What follows is a table of density, lattice parameter a and formation energy for 14 crystals of space group P3m1 that contain carbon, computed with PET-OMAD-S+D3(BJ) in UPET 0.3.1. The mean atomic mass is fixed by the formula, so it is not something the calculations produced.

| crystal | density (g/cm³) | mean atomic mass (u) | a (Å) | formation energy (eV/atom) |
|---|---|---|---|---|
| Si2SnC3 | 4.90 | 35.2 | 3.22 | 0.175 |
| Si4SnC5 | 4.32 | 29.1 | 3.15 | 0.004 |
| Si5SnC6 | 4.16 | 27.6 | 3.14 | −0.048 |
| Si5PbC6 | 5.15 | 35.0 | 3.15 | 0.129 |
| TiSi3C4 | 3.47 | 22.5 | 3.11 | −0.184 |
| Si2GeC3 | 4.28 | 27.5 | 3.11 | −0.083 |
| Si5GeC6 | 3.79 | 23.8 | 3.09 | −0.195 |
| HfSi5C6 | 4.91 | 32.6 | 3.12 | −0.177 |
| HfTiSi4C6 | 4.97 | 34.2 | 3.16 | −0.102 |
| SiC | 3.27 | 20.0 | 3.06 | −0.312 |
| HfSiC2 | 7.50 | 57.6 | 3.28 | −0.076 |
| SiSnC2 | 5.53 | 42.7 | 3.30 | 0.360 |
| Hf2Si3C5 | 6.81 | 50.1 | 3.23 | −0.100 |
| Si2PbC3 | 6.65 | 49.9 | 3.25 | 0.510 |

As a rough guide, the crystals whose lattice parameter a is larger are mostly also the ones whose mean atomic mass is higher. Compare SiSnC2 with Hf2Si3C5: the lattice parameter a is 3.30 Å for SiSnC2 and 3.23 Å for Hf2Si3C5, so SiSnC2 has the larger lattice parameter a. Even so, its mean atomic mass of 42.7 u is lower than the 50.1 u of Hf2Si3C5. Look at Si5GeC6 3.09 Å, Si5SnC6 3.14 Å, Si5PbC6 3.15 Å, where just one element goes down the periodic table within its group. The lattice parameter a increases throughout. The lattice parameter a is largest for SiSnC2 (3.30 Å) and smallest for SiC (3.06 Å).